### The elastic constant C13 and shear modulus of crystals of space group I-4m2

Calculations with PET-OMat-S in UPET 0.3.1 give the elastic constant C13 and shear modulus of 12 crystals of space group I-4m2, collected in the table. The mean atomic mass requires no calculation, as the formula determines it.

```
crystal      C13 (GPa)  mean atomic mass (u)  shear modulus (GPa)
Mg2HgTe3          29.2                 105.3                 11.6
AlIn2Sb3          31.2                 103.7                 20.3
La2Ga5In5Co       23.0                  96.9                  9.7
In2AgAsSe2        37.2                  95.1                 17.3
CoPtB2           263.2                  68.9                 41.5
Ge4C              56.2                  60.5                 54.4
Nb4CN2           123.9                  58.8                133.5
Mg5TeSe4          36.0                  56.5                 14.5
LaEuV2O8          61.6                  43.4                 37.2
NbGaCu4O8         48.3                  38.9                 33.5
Li2FeCuO4         79.8                  24.7                 81.3
ScAl2N3          134.2                  23.5                 77.2
```

Crystals with a higher elastic constant C13 tend to have a higher shear modulus as well. The trend does not hold for CoPtB2 and Li2FeCuO4. Although the elastic constant C13 of CoPtB2 is higher (263.2 GPa versus 79.8 GPa), its shear modulus, 41.5 GPa, is lower than that of Li2FeCuO4, 81.3 GPa. The elastic constant C13 spans from 23.0 GPa for La2Ga5In5Co to 263.2 GPa for CoPtB2. The mean elastic constant C13 is 30.5 GPa among the 3 crystals that contain indium and 92.5 GPa among the others.